**Calculated minimum direct gaps of crystals with the wurtzite structure**

The minimum direct gaps of 8 crystals with the wurtzite structure were obtained from LDA calculations run in FLEUR, and the results are tabulated here. The crystal structures had been relaxed with PBEsol before these calculations. The column of mean atomic mass was derived from the formulas alone.

| crystal | mean atomic mass (u) | minimum direct gap (eV) |
|---|---|---|
| InP | 73 | 0.49 |
| ZnO | 41 | 0.75 |
| SnC | 65 | 1.00 |
| GaP | 50 | 1.22 |
| GaN | 42 | 1.95 |
| ZnS | 49 | 2.03 |
| AlP | 29 | 2.26 |
| BP | 21 | 2.72 |

Of the crystals in the table, BP had the largest minimum direct gap, at 2.72 eV, and InP the smallest, at 0.49 eV. Where the minimum direct gap was larger, the mean atomic mass was usually lower. GaP and ZnO went against this. With a minimum direct gap of 1.22 eV, GaP exceeded ZnO, at 0.75 eV, yet the mean atomic mass of GaP was 50 u and thus higher than the 41 u of ZnO. The minimum direct gap decreased at every step down the group in the series BP 2.72 eV, AlP 2.26 eV, GaP 1.22 eV, InP 0.49 eV.